Density and volume per atom of crystals of space group C2/m

The table lists density and volume per atom for 14 crystals of space group C2/m, calculated with MACE-MPA-0 in MACE 0.3.16. The column of mean atomic mass was taken from the formulas, not computed.

| crystal | density (g/cm³) | mean atomic mass (u) | volume per atom (Å³) |
|---|---|---|---|
| CaGa4 | 5.16 | 63.79 | 20.54 |
| CdPb3Se4 | 7.67 | 131.24 | 28.43 |
| Fe3Se4 | 7.01 | 69.06 | 16.36 |
| MgZn2Cd2Se5 | 6.00 | 77.47 | 21.43 |
| Li4AlIn2As | 4.15 | 44.91 | 17.97 |
| Ge2SnTe3 | 6.21 | 107.80 | 28.84 |
| LaYRu4Sb4 | 8.69 | 111.91 | 21.39 |
| Li3NbCu4O8 | 5.11 | 30.99 | 10.08 |
| ZnCd5Se6 | 6.35 | 91.77 | 24.01 |
| LaYRu4P4 | 7.62 | 75.60 | 16.47 |
| LaYRu4As4 | 8.44 | 93.18 | 18.33 |
| V3MoO8 | 4.82 | 31.40 | 10.81 |
| Ta5Ag3 | 14.37 | 153.55 | 17.74 |
| KTlO | 5.90 | 86.49 | 24.36 |

Ta5Ag3 has the highest density in the table, 14.37 g/cm³, and Li4AlIn2As the lowest, 4.15 g/cm³. As a rule, the entries with higher mean atomic masses also show higher densities. Counterexample: Ge2SnTe3, mean atomic mass 107.80 u, density 6.21 g/cm³, against LaYRu4P4, mean atomic mass 75.60 u, density 7.62 g/cm³. The mean atomic mass is higher for Ge2SnTe3, the density lower. Ge2SnTe3 is less dense than LaYRu4P4 despite its heavier atoms, because each atom takes up more room: 28.84 Å³ compared with 16.47 Å³. With density equal to mean atomic mass over volume per atom, that fully accounts for the result. The same holds for KTlO and Fe3Se4. With 86.49 u, KTlO has a higher mean atomic mass than Fe3Se4 at 69.06 u, but its density of 5.90 g/cm³ is lower than the value of 7.01 g/cm³ found for Fe3Se4. The lower density of KTlO comes from the room its atoms take up. Its volume per atom is 24.36 Å³, compared with 16.36 Å³ for Fe3Se4, and this more than offsets the heavier atoms. Replacing one element by its heavier group neighbours raises the density each time: LaYRu4P4 7.62 g/cm³, LaYRu4As4 8.44 g/cm³, LaYRu4Sb4 8.69 g/cm³.